### Calculated refractive index, band gap and formation energy of crystals that contain beryllium

We calculated the refractive index, band gap and formation energy of 9 crystals that contain beryllium with PBE, running VASP 6.6.1, and the values are set out in the table below.

```
crystal          long-wavelength refractive index  band gap (eV)  formation energy (eV/atom)
MgBe3O4 (Cm)                                  1.8           5.49                      −2.602
Zn3BeS4 (P-43m)                               2.4           2.69                      −0.846
BeS (NiAs type)                               3.0           1.45                      −0.544
BeF2 (rutile)                                 1.5           8.70                      −2.951
BeS (rock salt)                               3.0           0.97                      −0.501
BeF2 (P3_121)                                 1.3           8.28                      −3.261
BeS (wurtzite)                                2.3           3.71                      −1.054
BeF2 (P6_222)                                 1.3           8.08                      −3.260
Be4Se3S (P-43m)                               2.4           2.60                      −0.850
```

Splitting the table into the 5 crystals that contain sulfur and the rest gave mean values of the refractive index of 2.6 and 1.5, respectively. In most cases, a crystal with a higher formation energy than another also had a higher refractive index. With PBE, calculated band gaps usually came out smaller than measured values.